## Calculated values of effective hole mass and band gap for a set of crystals of space group Cm

We ran SCAN calculations in VASP 6.6.1 for 6 crystals of space group Cm, and the table shows the resulting effective hole mass and band gap. We started from structures that had been relaxed with PBEsol. Keep in mind that the mean atomic mass comes from the chemical formula, not from the calculations.

```
crystal    mean atomic mass (u)  hole mass (mₑ)  band gap (eV)
Ta2NbVO10                    48           2.809            1.5
Al6Sb5As                     70           0.206            1.2
MnCdSeS                      70           0.333            0.9
Hf2WMoO10                    57           2.049            0.6
Si5Ge2Sn                     51           0.166            0.5
GaInAsP                      73           0.113            0.4
```

Crystals with a larger effective hole mass tend to have a larger band gap as well, though not in every case. One exception is Hf2WMoO10. Its effective hole mass is larger than that of Al6Sb5As (2.049 mₑ against 0.206 mₑ), yet its band gap is smaller (0.6 eV against 1.2 eV). If you sort by band gap, Ta2NbVO10 comes out on top with 1.5 eV, while GaInAsP sits at the bottom with 0.4 eV.